The table lists the Young's modulus and maximum zone-centre phonon frequency without LO shift of 19 crystals of three elements, calculated with PET-MAD-S 1.6 in UPET.

```
crystal    structure  Young's modulus (GPa)  max. phonon at Γ, no LO shift (cm⁻¹)
Sc2AlN3         C2/m                  402.8                                   748
Sc4AlN5         R-3m                  391.1                                   720
Ga3BiN4           Pm                   89.7                                   697
Ta3NbC4         Pmmm                  343.6                                   609
HfTiN2          C2/m                  351.9                                   603
InB2Sb3         Imm2                  114.6                                   542
Zr2CN         P4/mmm                  380.9                                   476
NaYF4           R-3m                   90.5                                   457
Ge2Pb9C         P3m1                   26.3                                   445
Si5Ge6Pb        P3m1                   98.0                                   401
VRuGe          P-6m2                  129.4                                   280
ZrNbGe4         F222                  216.4                                   279
ScCuTe2        I-42d                   20.6                                   236
CsSbSe2         P2/c                   10.8                                   225
Rb5CuSe3       P-62m                   15.9                                   182
TlCuTe2        I-42d                   48.2                                   177
BaSrGe6        Fm-3m                   74.7                                   176
LaOs4Bi12       Im-3                  107.9                                   171
TlCdI3          Cmcm                   22.4                                   114
```

Across the table, a higher maximum zone-centre phonon frequency without LO shift and a higher Young's modulus generally occur together. Ga3BiN4 runs against this trend: its maximum zone-centre phonon frequency without LO shift is higher than that of ZrNbGe4 (697 cm⁻¹ against 279 cm⁻¹), yet its Young's modulus is lower (89.7 GPa against 216.4 GPa). The same kind of exception is seen for Ge2Pb9C relative to LaOs4Bi12. The maximum zone-centre phonon frequency without LO shift of Ge2Pb9C is higher at 445 cm⁻¹ versus 171 cm⁻¹, yet its Young's modulus of 26.3 GPa is lower than the 107.9 GPa found for LaOs4Bi12. Sc2AlN3 has the highest Young's modulus (402.8 GPa) and CsSbSe2 the lowest Young's modulus (10.8 GPa).